Calculated mean nearest-neighbour distance, elastic constant C44 and density for crystals that contain tin

What follows is a table of mean nearest-neighbour distance, elastic constant C44 and density for 15 crystals that contain tin, all of it calculated with PBEsol in VASP 6.6.1.

| crystal | structure | mean nearest-neighbour distance (Å) | C44 (GPa) | density (g/cm³) |
|---|---|---|---|---|
| Hf4Zn3SnO12 | Im-3 | 2.08 | 68.5 | 8.616 |
| GeSnS2 | P4/mmm | 2.78 | 23.7 | 4.940 |
| WSn2 | P6_222 | 2.89 | 66.0 | 12.159 |
| CaTi2SnO6 | Fm-3m | 2.10 | 93.5 | 5.003 |
| GeSn3S4 | R3m | 2.65 | 35.9 | 4.970 |
| Cu3Ag3Sn2 | P-6m2 | 2.77 | 43.7 | 9.661 |
| Ge2SnS3 | P3m1 | 2.64 | 35.8 | 4.809 |
| Mg3SnO | Pm-3m | 2.35 | 53.7 | 4.210 |
| Mg3Sn | Cu3Au type | 3.14 | 24.1 | 3.624 |
| BeSnAs2 | I-42d | 2.35 | 52.4 | 5.245 |
| SnO2 | rutile | 2.07 | 89.1 | 6.830 |
| Si2SnC | I-42d | 2.10 | 94.3 | 4.649 |
| SiSnS4 | I-4 | 2.18 | 21.2 | 3.100 |
| Na2CdSnTe4 | I-42m | 2.96 | 9.3 | 5.468 |
| Sn3N4 | I-43d | 2.06 | 72.0 | 6.687 |

- Crystals with a higher elastic constant C44 mostly turn out to have a smaller mean nearest-neighbour distance.
- The tendency does not hold for WSn2 compared with SiSnS4. Although the elastic constant C44 of WSn2 is higher (66.0 GPa against 21.2 GPa), its mean nearest-neighbour distance, 2.89 Å, is larger than the 2.18 Å of SiSnS4.
- The 4 crystals that contain oxygen average 76.2 GPa in elastic constant C44. The remaining ones average 43.5 GPa.